### Computed density of states near the Fermi level and work function for single layers that contain selenium

For 7 single layers that contain selenium, the density of states near the Fermi level and work function have been calculated with rev-vdW-DF2, using VASP 6.6.1. The results are collected in the table below. Prior to these calculations, the crystal structures had been relaxed with PBE+D3(BJ).

| crystal | DOS within 0.2 eV of the Fermi level (states/eV per atom) | work function (eV) |
|---|---|---|
| TaSe2 | 0.62 | 4.86 |
| ZrTeSe | 0.27 | 5.11 |
| VSe2 | 0.66 | 5.20 |
| TiSe2 | 0.31 | 5.48 |
| TaSnSe4 | 0.43 | 5.52 |
| NbSe2 | 0.89 | 5.72 |
| TiSn2Se6 | 0.37 | 6.05 |

No clear relation between work function and density of states near the Fermi level is apparent in this table. The largest work function in the table belongs to TiSn2Se6 (6.05 eV), the smallest to TaSe2 (4.86 eV).